## Calculated maximum shift of a host atom, outward shift of the neighbours and defect formation energy for silicon vacancies

For 8 silicon vacancies, maximum shift of a host atom, outward shift of the neighbours and defect formation energy were calculated with PET-MAD-S 1.6 in UPET and are given in the table.

| crystal | crystal structure | defect | max. shift of a host atom (Å) | mean outward shift of neighbours (Å) | defect formation energy (eV) |
|---|---|---|---|---|---|
| Si7Sn5 | Cm | Si vacancy (site 1 of 7), cell of 23 atoms | 1.744 | -0.4 | 0.933 |
| TaSiC2 | P3m1 | Si vacancy, cell of 35 atoms | 0.304 | 0.3 | 2.552 |
| NiSi | P2_13 | Si vacancy, cell of 31 atoms | 0.108 | 0.1 | -0.933 |
| Si4Sn3C3 | R3m | Si vacancy (next to 3 Si), cell of 29 atoms | 0.701 | -0.5 | 1.422 |
| Si5Ge | Imm2 | Si vacancy (next to 4 Si), cell of 29 atoms | 0.346 | -0.3 | 4.026 |
| SiGe | Imm2 | Si vacancy, −1% biaxial strain in the (001) plane, cell of 31 atoms | 0.361 | -0.2 | 2.829 |
| Si | C2/m | Si vacancy (site 1 of 4), cell of 31 atoms | 0.544 | -0.3 | 3.461 |
| WSi2 | I4/mmm | Si vacancy, −0.5% biaxial strain in the (001) plane, cell of 26 atoms | 0.145 | 0.0 | 1.276 |

A tendency showed between maximum shift of a host atom and outward shift of the neighbours: as one rose, the other mostly fell. Against this tendency, the Si vacancy in Si7Sn5 had a larger maximum shift of a host atom than the Si vacancy in Si4Sn3C3 (1.744 Å and 0.701 Å) but a larger outward shift of the neighbours (-0.4 Å and -0.5 Å).